For 19 point defects in crystals that contain aluminium, the maximum shift of a host atom, outward shift of the neighbours and defect formation energy given below were obtained from PET-OMAD-S calculations performed in UPET.

| crystal | crystal structure | defect | max. shift of a host atom (Å) | mean outward shift of neighbours (Å) | defect formation energy (eV) |
|---|---|---|---|---|---|
| AlIn2Sb3 | I-4m2 | Al vacancy, cell of 29 atoms | 0.437 | −0.4 | 2.16 |
| InAlN2 | R3m | Al-on-In antisite, cell of 28 atoms | 0.222 | −0.2 | −3.21 |
| Al3In3Sb4P2 | P3m1 | Al-on-In antisite (site 1 of 3), cell of 36 atoms | 0.179 | −0.1 | −0.23 |
| AlGa2InSe6 | R3 | Ga vacancy (site 2 of 2), cell of 29 atoms | 0.222 | −0.1 | 3.10 |
| NbCr2Al2MoC2 | P3m1 | Mo vacancy, cell of 31 atoms | 0.086 | −0.1 | 2.29 |
| AlCoMo2 | F-43m | Mo vacancy (next to 4 Co and 4 Mo), cell of 31 atoms | 0.210 | −0.1 | 1.90 |
| AlCuPt2 | P4/mmm | Pt vacancy, cell of 31 atoms | 0.057 | 0.0 | 2.04 |
| TiNbAl6 | C2/m | Al vacancy (next to 8 Al, 1 Nb and 3 Ti), cell of 23 atoms | 0.084 | 0.0 | 2.35 |
| Al2Pt | antifluorite | Pt vacancy, cell of 23 atoms | 0.016 | 0.0 | 3.63 |
| AlGa2As3 | Imm2 | Ga-on-As antisite (next to 1 Al and 3 Ga), cell of 30 atoms | 0.026 | 0.0 | 2.22 |
| ZrAl2 | P6_3/mmc | Zr vacancy, cell of 35 atoms | 0.091 | 0.0 | 1.41 |
| NbAlRu2 | Heusler | Nb vacancy, cell of 31 atoms | 0.052 | 0.0 | 3.93 |
| NbAl10Mo | R-3 | Mo vacancy, cell of 47 atoms | 0.102 | 0.0 | 2.97 |
| Al2Ga2InSb5 | R3m | Al-on-Ga antisite (site 2 of 2), cell of 30 atoms | 0.016 | 0.0 | 0.01 |
| Al3Cu | P4/mmm | Al-on-Cu antisite, cell of 32 atoms | 0.090 | 0.0 | 0.88 |
| Al4Sb2AsP | Pm | As-on-P antisite, cell of 32 atoms | 0.071 | 0.1 | 0.10 |
| ScAlN2 | C2/m | Al vacancy (site 2 of 2), cell of 23 atoms | 0.201 | 0.1 | 8.02 |
| AlGaSbP | R3m | Sb-on-Al antisite, cell of 28 atoms | 0.201 | 0.2 | 1.51 |
| AlGaPN | Pmm2 | Al vacancy, cell of 31 atoms | 0.622 | 0.3 | 3.72 |

The 3 crystals that contain nitrogen have a mean maximum shift of a host atom of 0.348 Å, the others one of 0.121 Å. Within the present data, the outward shift of the neighbours gives no clear indication of the maximum shift of a host atom.